**Calculated mean nearest-neighbour distance, formation energy and band gap of crystals of four elements**

Listed below are 20 crystals of four elements with their mean nearest-neighbour distance, formation energy and band gap, as obtained from PBE+D3 calculations in CP2K 2026.2. Mean atomic mass: obtained from the formula, not computed.

\begin{tabular}{lrrrr}
\hline
crystal & mean atomic mass (u) & mean nearest-neighbour distance (Å) & formation energy (eV/atom) & band gap (eV) \\
\hline
Cd2HgTe2Se (I-4m2) & 126.60 & 2.7577 & -0.4515 & 0.000 \\
LiH2BrO (Cmcm) & 20.97 & 1.4681 & -1.3700 & 4.512 \\
GaInSbAs (R3m) & 95.31 & 2.6421 & -0.1424 & 0.000 \\
BiSbSe2Cl2 (P2\_1/m) & 93.26 & 2.7977 & -0.6312 & 1.378 \\
Mg2CdAsP (P-4m2) & 53.38 & 2.6731 & -0.3643 & 0.000 \\
Ga2In2As3P (Pm) & 78.10 & 2.4825 & -0.3004 & 0.000 \\
Ga2InSbAs2 (P3m1) & 87.64 & 2.5728 & -0.1925 & 0.000 \\
Al5In2As5P2 (R3m) & 57.22 & 2.4558 & -0.4371 & 0.848 \\
La2LuAlO6 (C2/m) & 57.58 & 2.0488 & -3.3712 & 3.725 \\
Bi4TeSe2S3 (Cm) & 121.76 & 2.8666 & -0.3533 & 0.505 \\
Al2InP2N (I-4m2) & 40.79 & 2.2073 & -0.4976 & 0.283 \\
AlGaSbAs (P3m1) & 73.35 & 2.5378 & -0.2410 & 0.000 \\
GaIn2Sb2As (Imm2) & 102.97 & 2.6435 & -0.1637 & 0.000 \\
Zn4CdTeS4 (R3m) & 62.98 & 2.3979 & -0.7376 & 0.000 \\
LiP2HO6 (R32) & 16.59 & 1.6522 & -1.4667 & 2.813 \\
Zn2CdSnO4 (P4mm) & 53.23 & 2.1000 & -0.9547 & 0.000 \\
BiSbSe2Br2 (P2\_1/m) & 108.08 & 2.8234 & -0.6004 & 1.247 \\
Cd5Hg3SeS7 (R3m) & 91.70 & 2.5575 & -0.5461 & 0.000 \\
AlGaIn2S6 (P-6m2) & 51.87 & 2.4486 & -0.7340 & 0.174 \\
GaInSbAs (P3m1) & 95.31 & 2.6437 & -0.1295 & 0.000 \\
\hline
\end{tabular}

A larger mean nearest-neighbour distance mostly goes with a higher mean atomic mass in this set. The tendency does not hold in every case. Compare Mg2CdAsP and Ga2In2As3P: the former has the larger mean nearest-neighbour distance (2.6731 Å against 2.4825 Å), but its mean atomic mass is lower (53.38 u against 78.10 u). Mean nearest-neighbour distance: 2.4486 Å (AlGaIn2S6) against 2.0488 Å (La2LuAlO6). Mean atomic mass: 51.87 u (AlGaIn2S6) against 57.58 u (La2LuAlO6). Here too the mean nearest-neighbour distance of AlGaIn2S6 is larger and its mean atomic mass is lower, contrary to the tendency. The mean nearest-neighbour distance is largest for Bi4TeSe2S3 (2.8666 Å) and smallest for LiH2BrO (1.4681 Å).